### Calculated density and mean nearest-neighbour distance of crystals of space group I4/mmm

We report the density and mean nearest-neighbour distance of 11 crystals of space group I4/mmm. The values were obtained from SevenNet-l3i5 calculations in SevenNet. The mean atomic mass in the table is not a result of the calculations. It follows directly from the chemical formula.

```
crystal	mean atomic mass (u)	density (g/cm³)	mean nearest-neighbour distance (Å)
Ca2RuO4	35	4.498	2.049
Al2TlAgF8	43	5.093	1.997
Al4CuMo	45	4.149	2.597
Sb2O5	46	4.045	1.921
Sr3Ru2O7	48	5.878	2.143
Sr2RuO4	49	5.731	2.136
BaAl4	49	3.426	2.874
Ba2RuO4	63	6.575	2.241
CdSn4S5	75	5.058	2.693
CaAu2Si2	98	8.432	2.618
TaGe3	100	9.527	2.736
```

- The largest mean nearest-neighbour distance in the table belongs to BaAl4, at 2.874 Å, and the smallest mean nearest-neighbour distance to Sb2O5, at 1.921 Å.
- Crystals with a higher mean atomic mass tend to have a larger mean nearest-neighbour distance as well.
- A departure from this pattern appears for Sr2RuO4 and Al4CuMo. The mean atomic mass is higher for Sr2RuO4 (49 u) than for Al4CuMo (45 u), yet the mean nearest-neighbour distance is smaller for Sr2RuO4 (2.136 Å) than for Al4CuMo (2.597 Å).
- CaAu2Si2 and BaAl4 likewise run against the tendency. With 98 u, CaAu2Si2 has a higher mean atomic mass than BaAl4, which has 49 u. Nevertheless, the mean nearest-neighbour distance of CaAu2Si2 is smaller: 2.618 Å versus 2.874 Å.